# Results for films that contain bromine: band gap, ionisation energy and electron affinity

The table below holds the band gap, ionisation energy and electron affinity of 8 films that contain bromine, obtained from HSE06 calculations performed in the unnamed plane-wave code. All structures had been relaxed with PBEsol prior to these calculations.

```json
[
  {"crystal": "GaAgBrN(11-20)", "crystal structure": "R3m", "film": "10.0 Å", "band gap (eV)": 1.6, "ionisation energy (eV)": 6.9, "electron affinity (eV)": 5.4},
  {"crystal": "Ge3Br(111)", "crystal structure": "–", "film": "10 Å, H-capped, Br at the surface", "band gap (eV)": 1.0, "ionisation energy (eV)": 5.9, "electron affinity (eV)": 4.9},
  {"crystal": "Cs2TiBr3Cl3(11-20)", "crystal structure": "R3m", "film": "11.1 Å", "band gap (eV)": 2.9, "ionisation energy (eV)": 7.3, "electron affinity (eV)": 4.4},
  {"crystal": "Cd2H2BrClO2(11-20)", "crystal structure": "P3m1", "film": "5.5 Å", "band gap (eV)": 4.2, "ionisation energy (eV)": 7.9, "electron affinity (eV)": 3.7},
  {"crystal": "Na3LiAgBr2Cl3(100)", "crystal structure": "Imm2", "film": "6.0 Å", "band gap (eV)": 3.0, "ionisation energy (eV)": 5.9, "electron affinity (eV)": 3.0},
  {"crystal": "LiCuBrCl(11-20)", "crystal structure": "P3m1", "film": "15.5 Å", "band gap (eV)": 3.6, "ionisation energy (eV)": 6.2, "electron affinity (eV)": 2.6},
  {"crystal": "CsVBr3(11-20)", "crystal structure": "P6_3/mmc", "film": "14.9 Å", "band gap (eV)": 2.5, "ionisation energy (eV)": 4.8, "electron affinity (eV)": 2.2},
  {"crystal": "Cs3Rb3IBr2Cl3(100)", "crystal structure": "Cmm2", "film": "8.7 Å", "band gap (eV)": 4.7, "ionisation energy (eV)": 5.7, "electron affinity (eV)": 1.1}
]
```

A larger band gap mostly goes with a smaller electron affinity. Compared with CsVBr3(11-20), Cd2H2BrClO2(11-20) has a larger band gap, 4.2 eV against 2.5 eV, and nevertheless a larger electron affinity, 3.7 eV against 2.2 eV.